# Change in volume per atom, density of states near the Fermi level, distance to the site's neighbours and substitution energy for a set of point defects in crystals that contain gallium

The table lists the change in volume per atom, density of states near the Fermi level, distance to the site's neighbours and substitution energy of 6 point defects in crystals that contain gallium, calculated with LDA in the unnamed plane-wave code.

```
crystal    crystal structure                      defect  change in volume (%)  DOS within 0.4 eV of the Fermi level (states/eV per atom)  mean distance to neighbours (Å)  substitution energy (eV)
Al2Ga4PN5               P3m1  Zn-doped, cell of 48 atoms                  0.03                                                       0.04                           2.0185                      1.96
Ti2Ga               P6_3/mmc  In-doped, cell of 36 atoms                  1.28                                                       1.04                           2.8239                      1.01
GaInSbAs                 R3m  Ge-doped, cell of 28 atoms                  0.85                                                       0.17                           2.6275                      0.93
Ga3BSbP3                Pmm2  Si-doped, cell of 32 atoms                  0.06                                                       0.08                           2.2376                      0.39
Ga2BiAs                  R3m  Sb-doped, cell of 52 atoms                  0.79                                                       0.12                           2.6460                      0.15
BaGa6Ir               P4/mmm  La-doped, cell of 32 atoms                 -1.43                                                       0.38                           3.3477                     -0.63
```

- Of the crystals in the table, La-doped BaGa6Ir has the largest distance to the site's neighbours at 3.3477 Å, and Zn-doped Al2Ga4PN5 has the smallest, at 2.0185 Å.
- As a rule, the crystals with the larger distance to the site's neighbours are also those whose density of states near the Fermi level is higher.
- One counterexample is Sb-doped Ga2BiAs, whose distance to the site's neighbours of 2.6460 Å is larger than that of Ge-doped GaInSbAs (2.6275 Å), although its density of states near the Fermi level, 0.12 states/eV per atom, is lower than the 0.17 states/eV per atom of Ge-doped GaInSbAs.

The defects are neutral, and their energies are for atoms exchanged with the pure elements.